## Worked example with films that contain sulfur: surface energy and mean nearest-neighbour distance

Here we look at 15 films that contain sulfur. For each one, the table gives the surface energy and mean nearest-neighbour distance as calculated with Stillinger-Weber using LAMMPS 22 Jul 2025.

```
crystal               crystal structure    film  surface energy (J/m²)  mean nearest-neighbour distance (Å)
Zn3Cd3TeSe3S2(10-10)               P31m  12.6 Å                    0.9                               2.4636
HgS(110)                    zinc blende  12.5 Å                    0.7                               2.5366
Zn6TeSe3S2(100)                      C2  17.9 Å                    1.0                               2.4138
Cd3Se2S(010)                       Imm2  19.1 Å                    0.8                               2.5616
Zn4CdSeS4(11-20)                    R3m   7.8 Å                    1.1                               2.3729
Zn3Te2S(010)                         Cm  18.9 Å                    0.8                               2.4745
ZnS(110)                    zinc blende  11.4 Å                    1.2                               2.3394
Cd2SeS(010)                      Pmc2_1  14.6 Å                    0.7                               2.5523
ZnHgS2(11-20)                      P3m1   8.0 Å                    0.9                               2.3893
Zn3SeS2(010)                       Imm2  11.6 Å                    1.1                               2.3739
ZnCd3Se2S2(11-20)                   R3m  10.3 Å                    0.8                               2.4851
Zn2CdS3(100)                      I-4m2   7.9 Å                    1.1                               2.3721
CdS(11-20)                     wurtzite  10.5 Å                    0.9                               2.5261
Zn6Se5S(010)                         Cm  18.1 Å                    1.0                               2.4140
CdZnS2(11-20)                       R3m   9.9 Å                    1.0                               2.3866
```

As a general pattern, the mean nearest-neighbour distance tends to be smaller where the surface energy is higher. Some crystals may not follow it. Not every pair follows it. Compare Cd3Se2S(010) and HgS(110): the surface energy of Cd3Se2S(010) is 0.8 J/m², that of HgS(110) is 0.7 J/m², but for the mean nearest-neighbour distance we find 2.5616 Å for Cd3Se2S(010) and 2.5366 Å for HgS(110), so the mean nearest-neighbour distance of Cd3Se2S(010) is larger. A second exception appears when we compare CdS(11-20) with Zn3Te2S(010). Of the two, CdS(11-20) has the higher surface energy (0.9 J/m² against 0.8 J/m²), yet its mean nearest-neighbour distance is larger than that of Zn3Te2S(010) (2.5261 Å against 2.4745 Å).